Volume per atom, elastic constant C33 and minimum optical phonon frequency of crystals of space group P-6m2 from calculation

The table below collects the calculated volume per atom, elastic constant C33 and minimum optical phonon frequency of 9 crystals of space group P-6m2, obtained with PET-OMat-S in UPET.

```
crystal     volume per atom (Å³)  C33 (GPa)  min. optical phonon at Γ (cm⁻¹)
Rb4CuPBr3                 42.123       65.6                            21.38
Na2LiCuTe2                24.651       22.4                            47.01
V6BiSb                    16.059      249.9                            94.22
GaCu6Bi                   14.459      160.6                            58.60
Co3Ni2Cu3                 12.168      279.3                           -71.96
MnGa2SnO6                 12.012      190.9                            55.76
Cr4AlGeC2                 11.173      295.1                            87.15
Co2NiCu                   11.080      330.5                            87.94
Ta4VN5                    10.535      754.7                            74.42
```

In general, a larger volume per atom goes with a lower elastic constant C33, though not in every case. One exception is Rb4CuPBr3: its volume per atom is larger than that of Na2LiCuTe2 (42.123 Å³ against 24.651 Å³), yet its elastic constant C33, 65.6 GPa, is higher than that of Na2LiCuTe2, 22.4 GPa. Across the table, the volume per atom is largest for Rb4CuPBr3 (42.123 Å³) and smallest for Ta4VN5 (10.535 Å³).

In the table of phonon frequencies, negative entries stand for imaginary frequencies, and an imaginary frequency indicates that the structure is not stable in this form.